# Mean nearest-neighbour distance and band gap for a set of crystals of space group Amm2 that contain oxygen

For 10 crystals of space group Amm2 that contain oxygen, the mean nearest-neighbour distance and band gap were calculated with PBE, using VASP, and the results are collected in the following table.

```
crystal       mean nearest-neighbour distance (Å)  band gap (eV)
Ba2CaZrHf2O9                                 2.20          3.442
Sr2ZrHfO6                                    2.18          3.560
SrZrO3                                       2.18          3.425
BaHf2SnO6                                    2.15          3.494
Ba3HfTi2O9                                   2.14          2.261
TaPb2BiO6                                    2.08          1.841
KLaTi2O6                                     2.07          2.096
MgZn2CdO4                                    2.02          0.738
Na2CuAgO4                                    2.01          0.299
NbPb2AsO6                                    1.95          1.727
```

Ba2CaZrHf2O9 stands at the upper end of the range, with a mean nearest-neighbour distance of 2.20 Å, and NbPb2AsO6 at the lower end, with 1.95 Å. Crystals with a larger mean nearest-neighbour distance tend, on the whole, to have a larger band gap as well. Ba2CaZrHf2O9 departs from this trend. Its mean nearest-neighbour distance is larger than that of Sr2ZrHfO6 (2.20 Å against 2.18 Å), yet its band gap is smaller (3.442 eV against 3.560 eV). With PBE, calculated band gaps tend to fall below the measured values. Whether all of these crystals can actually be made is not something calculations of this kind reveal, and several exist only on paper.